The following table holds calculated values. It gives the change in volume per atom and distance to the site's neighbours for 10 point defects in crystals that contain nickel. The calculations used HISS in the unnamed code.

```
crystal   crystal structure                      defect  change in volume (%)  mean distance to neighbours (Å)
AlGa8Ni6                R-3  Zn-doped, cell of 30 atoms                   0.1                            2.438
NiSi2              fluorite  Mn-doped, cell of 24 atoms                   0.4                            2.401
HfNi2Si2             I4/mmm  Ge-doped, cell of 45 atoms                   0.4                            2.303
Ga5Ni                I4/mcm  Mn-doped, cell of 24 atoms                   0.7                            2.512
Ni2Ge              P6_3/mmc  Fe-doped, cell of 36 atoms                   0.7                            2.536
V3Ni                  Pm-3n  Mo-doped, cell of 32 atoms                   0.8                            2.698
Ni4W                   I4/m  Pt-doped, cell of 30 atoms                   1.7                            2.571
CaAl2Ni3             P6/mmm  Ba-doped, cell of 36 atoms                   1.9                            3.246
Al3Ni2                P-3m1  Pb-doped, cell of 30 atoms                   2.3                            2.770
AlNi              CsCl type  Sc-doped, cell of 32 atoms                   4.1                            2.682
```

No crystal in the table has a change in volume per atom above that of Sc-doped AlNi, which is 4.1 %. None has a change in volume per atom below that of Zn-doped AlGa8Ni6, which is 0.1 %. As a rule, a larger change in volume per atom goes with a larger distance to the site's neighbours in this table. Sc-doped AlNi and Ba-doped CaAl2Ni3 go against this tendency. The change in volume per atom of Sc-doped AlNi is larger, at 4.1 % against 1.9 %. Yet its distance to the site's neighbours is smaller, at 2.682 Å against 3.246 Å.